We use the unnamed code to calculate, with r2SCAN+D3(BJ), the volume per atom, minimum direct gap and effective electron mass of 8 crystals of four elements. The table collects the results. Unlike the other columns, the mean atomic mass is not a calculated result but follows from the formula.

| crystal | structure | mean atomic mass (u) | volume per atom (Å³) | minimum direct gap (eV) | electron mass (mₑ) |
|---|---|---|---|---|---|
| H4CSN2 | Pmc2_1 | 9.51 | 10.57 | 3.69 | 2.143 |
| H3C4S3N | P2_1/c | 14.66 | 13.40 | 0.85 | 0.793 |
| TeH4CN2 | Pnma | 21.46 | 13.59 | 3.02 | 1.103 |
| Sc2ZnSiO6 | I4/m | 27.94 | 9.59 | 2.65 | 1.352 |
| ZrHf2TiO8 | R3m | 52.01 | 10.37 | 2.43 | 2.724 |
| ZrSn2SeS5 | P3m1 | 63.10 | 23.43 | 1.50 | 0.641 |
| AlInCu2Se4 | P-3m1 | 73.10 | 23.66 | 1.14 | 0.313 |
| Y2Bi2Te3S3 | Pm | 107.48 | 30.13 | 0.91 | 0.423 |

Crystals with a larger volume per atom mostly have a smaller effective electron mass. The tendency fails for H4CSN2 against Sc2ZnSiO6: the volume per atom of H4CSN2 is larger (10.57 Å³ versus 9.59 Å³), and still its effective electron mass is larger (2.143 mₑ versus 1.352 mₑ). Of all entries, ZrHf2TiO8 shows the largest effective electron mass (2.724 mₑ), while AlInCu2Se4 shows the smallest effective electron mass (0.313 mₑ).